### Formation energy, density and volume per atom in a set of crystals of two elements

Using VASP with TPSS, we calculated the formation energy, density and volume per atom for 15 crystals of two elements. The table shows what came out. The column with the mean atomic mass needs no calculation, since the formula fixes it.

| crystal | structure | formation energy (eV/atom) | density (g/cm³) | mean atomic mass (u) | volume per atom (Å³) |
|---|---|---|---|---|---|
| Si3N4 | I-43d | -1.0839 | 3.45 | 20.04 | 9.658 |
| YC6 | Pm-3m | 1.9667 | 3.90 | 23.00 | 9.798 |
| BaC2 | P6/mmm | 1.1345 | 7.19 | 53.78 | 12.421 |
| TaN | zinc blende | -0.6072 | 12.05 | 97.48 | 13.435 |
| TiAl3 | Cu3Au type | -0.3899 | 3.46 | 32.20 | 15.472 |
| Al3Si | P6_3/mmc | 0.1106 | 2.89 | 27.26 | 15.639 |
| TiAl | Pmma | -0.3774 | 3.91 | 37.42 | 15.886 |
| RuSi | P6_3/mmc | 0.0864 | 6.37 | 64.58 | 16.841 |
| Nb3Al | Pm-3n | -0.1859 | 7.33 | 76.43 | 17.317 |
| Nb3In | Pm-3n | -0.0062 | 8.71 | 98.38 | 18.749 |
| CaGa2 | P6/mmm | -0.5102 | 4.38 | 59.84 | 22.692 |
| LiBi | R-3m | -0.3821 | 7.57 | 107.96 | 23.688 |
| Mg2Sn | antifluorite | -0.1853 | 3.56 | 55.77 | 25.982 |
| BiSb | NiAs type | 0.0784 | 8.44 | 165.37 | 32.541 |
| BiSb | R3m | -0.0102 | 8.17 | 165.37 | 33.594 |

BiSb (R3m) has the largest volume per atom here, 33.594 Å³, while Si3N4 has the smallest volume per atom, 9.658 Å³. As a rule of thumb for this table, the volume per atom is larger in crystals whose mean atomic mass is higher. The tendency does not hold everywhere. Compare TaN and Mg2Sn: the mean atomic mass is 97.48 u for TaN and 55.77 u for Mg2Sn, while the volume per atom is 13.435 Å³ for TaN and 25.982 Å³ for Mg2Sn, so the volume per atom of TaN is smaller. Taking only the 3 crystals that contain bismuth, we get a mean volume per atom of 29.941 Å³. The other crystals give 16.157 Å³.